For 16 crystals that contain indium, the table gives the mean nearest-neighbour distance and density calculated with PBEsol in GPAW. Unlike the other columns, the mean atomic mass comes directly from the formula.

```
crystal      structure  mean nearest-neighbour distance (Å)  density (g/cm³)  mean atomic mass (u)
Li4AlIn2As        C2/m                                2.658             4.27                 44.91
GaInO3             R3c                                2.002             6.93                 46.51
VInC2           P6_3mc                                1.946             5.78                 47.45
ScInCdO4           R3m                                2.104             5.86                 48.03
KInS2             R-3m                                2.768             3.87                 54.51
In2AsP           I-42d                                2.567             5.23                 83.88
InAs              Pa-3                                2.620             6.19                 94.87
GaIn3Sb2As2       P3m1                                2.648             5.62                100.94
In2SbAs           Ima2                                2.682             5.69                106.58
In2CoNiBi2         R3m                                2.664            10.13                127.54
Lu3InC           Pm-3m                                2.553            10.33                130.35
InTlTe5            I-4                                2.861             6.84                136.74
In2BiSb         P2_1/m                                3.026             8.24                140.09
In2BiSb            R3m                                2.838             6.48                140.09
In2CuAu4Sn        Pmm2                                2.759            12.86                149.97
InTl2I3           Cmmm                                3.561             7.17                150.71
```

The largest mean nearest-neighbour distance in the table belongs to InTl2I3 (3.561 Å), the smallest to VInC2 (1.946 Å). As a rule, a higher mean atomic mass goes with a larger mean nearest-neighbour distance in this table, though not in every case. Lu3InC and KInS2 go against this tendency. The mean atomic mass of Lu3InC is higher (130.35 u against 54.51 u), but its mean nearest-neighbour distance is smaller (2.553 Å against 2.768 Å). In2CuAu4Sn and InTl2I3 have nearly the same mean atomic mass (149.97 u and 150.71 u) but clearly different mean nearest-neighbour distance, 2.759 Å against 3.561 Å.